## Volume per atom, density and effective hole mass in a set of crystals that contain tantalum

Here I report calculated volume per atom, density and effective hole mass for 13 crystals that contain tantalum. All values come from r2SCAN calculations carried out in the unnamed plane-wave code.

| crystal | structure | volume per atom (Å³) | density (g/cm³) | hole mass (mₑ) |
|---|---|---|---|---|
| LaScTa2S8 | Cm | 24.24 | 4.6 | 3.5 |
| Ta3VO10 | Pm | 13.37 | 6.7 | 2.9 |
| Ta2NbVO10 | Pmm2 | 12.04 | 6.6 | 2.3 |
| Li2TaSbO6 | R-3 | 10.46 | 6.5 | 2.2 |
| YTaO4 | Cmc2_1 | 13.11 | 7.0 | 2.1 |
| ScTaO4 | Cmmm | 11.87 | 6.8 | 2.1 |
| Sc2TaNbO8 | Cmmm | 11.87 | 5.7 | 2.1 |
| TaVO5 | Pm | 12.38 | 6.0 | 2.0 |
| LiTa2AgO6 | R32 | 11.48 | 8.3 | 1.9 |
| TaNbSb2O10 | Pm | 13.70 | 5.9 | 1.9 |
| Sr5Ta2Nb2O15 | P-3m1 | 13.33 | 6.4 | 1.4 |
| TaAgO3 | Fd-3m | 14.13 | 7.9 | 1.1 |
| Ca2TaN3 | C2/m | 12.85 | 6.5 | 0.5 |

- I find the largest effective hole mass for LaScTa2S8 and the smallest for Ca2TaN3, at 3.5 mₑ and 0.5 mₑ respectively.
- No consistent trend links the density to the effective hole mass among these crystals.
- For Ta2NbVO10 and Ca2TaN3, the effective hole masses (2.3 mₑ and 0.5 mₑ) differ clearly, although the densities (6.6 g/cm³ and 6.5 g/cm³) are nearly the same.
- The 3 crystals that contain scandium have a mean effective hole mass of 2.6 mₑ, against 1.8 mₑ for the rest.